This table collects the minimum direct gaps of 17 crystals that contain hafnium. The values come from PBEsol calculations carried out in ABINIT 10.8.3. Unlike the other columns, the mean atomic mass requires no calculation, only the formula.

| crystal | minimum direct gap (eV) | mean atomic mass (u) |
|---|---|---|
| HfO2 (Pbcn) | 4.77 | 70.2 |
| HfO2 (Pca2_1) | 4.63 | 70.2 |
| ZrHfO4 (P2_1/m) | 4.29 | 55.6 |
| Hf2GeO6 (C2) | 4.15 | 58.4 |
| HfO2 (Pbca) | 3.94 | 70.2 |
| ZrHf2O6 (P-3m1) | 3.67 | 60.5 |
| ZrHf3O8 (Cmmm) | 3.47 | 62.9 |
| KHf2BiO6 (Pmm2) | 3.41 | 70.1 |
| Zr2HfTiO8 (P2) | 2.99 | 44.7 |
| ZrHfSnPb3O9 (Pm) | 2.84 | 76.9 |
| Hf3SnO8 (Cmmm) | 2.10 | 65.2 |
| HfTi2Pb3O9 (P4mm) | 1.97 | 69.3 |
| HfTi3O8 (C2/m) | 1.95 | 37.5 |
| Hf2TiO6 (I4/mmm) | 1.44 | 55.6 |
| HfSiC2 (P6_3mc) | 0.99 | 57.6 |
| HfMoO5 (Pmn2_1) | 0.77 | 50.6 |
| HfTiSe4 (Pc) | 0.51 | 90.4 |

No clear relation between minimum direct gap and mean atomic mass is apparent in this table. No crystal in the table exceeds the minimum direct gap of HfO2 (Pbcn), which is 4.77 eV. None falls below that of HfTiSe4, which is 0.51 eV. The minimum direct gap hardly separates HfTi2Pb3O9 (1.97 eV) from HfTi3O8 (1.95 eV). Their mean atomic masses, 69.3 u and 37.5 u, differ distinctly.